Listed are 7 crystals with the rock-salt structure and their lattice parameter a and Fermi velocity. The calculations used PBEsol+SOC and were carried out in VASP.

| crystal | a (Å) | mean Fermi velocity (×10⁵ m/s) |
|---|---|---|
| LaTe | 6.3897 | 6.5 |
| InTe | 6.1646 | 10.1 |
| CdTe | 6.0087 | 5.4 |
| GaTe | 5.8097 | 11.7 |
| ZnTe | 5.6638 | 6.2 |
| CdSe | 5.6393 | 4.0 |
| AgF | 4.8795 | 2.2 |

At one end of the lattice parameter a column stands LaTe with 6.3897 Å. At the other end stands AgF with 4.8795 Å. In most pairs of crystals, the one with the higher Fermi velocity also has the larger lattice parameter a. GaTe and LaTe go against this. Although GaTe has the higher Fermi velocity of the two (11.7 ×10⁵ m/s and 6.5 ×10⁵ m/s), its lattice parameter a of 5.8097 Å is smaller than the 6.3897 Å of LaTe.